# Crystals of three elements: minimum direct gap and volume per atom

Calculated minimum direct gap and volume per atom are given for 17 crystals of three elements, using LDA as implemented in CP2K 2026.2. Mean atomic masses follow directly from the chemical formulae and were not computed.

```
crystal,structure,mean atomic mass (u),minimum direct gap (eV),volume per atom (Å³)
Cd6Te5Se,P3m1,115.95,0.34,32.51
AlGa4Sb5,Imm2,91.47,0.39,27.91
SbAsSe3,Pnma,86.72,0.31,24.60
In6AsP5,C222,76.56,0.35,25.33
GaIn4P5,Imm2,68.39,0.63,23.79
Mg3TeSe2,P3m1,59.74,1.37,28.16
AlIn2P3,P3m1,58.26,1.13,23.19
Ga6AsP5,Pmm2,54.01,1.36,20.10
Al3SbP2,I-4m2,44.11,1.17,22.53
NaInO2,R-3m,42.45,2.18,11.96
ScInO3,P6_3/mmc,41.55,2.41,12.46
Mg2SeS,R3m,39.91,2.41,24.12
InBN2,P-62m,38.41,1.11,11.93
SnSiO4,Cmmm,35.13,2.41,9.61
SiGe2C3,P3m1,34.90,3.37,10.98
ZrSiO4,Cmmm,30.55,1.25,10.05
Si3SnO8,Fmm2,27.58,3.84,19.43
```

Crystals with a higher mean atomic mass tend to have a smaller minimum direct gap. For Mg3TeSe2 and InBN2, the trend is reversed: 59.74 u against 38.41 u in mean atomic mass, but 1.37 eV against 1.11 eV in minimum direct gap, so the minimum direct gap of Mg3TeSe2 is larger. The 4 crystals that contain silicon have a mean minimum direct gap of 2.72 eV, the others 1.17 eV.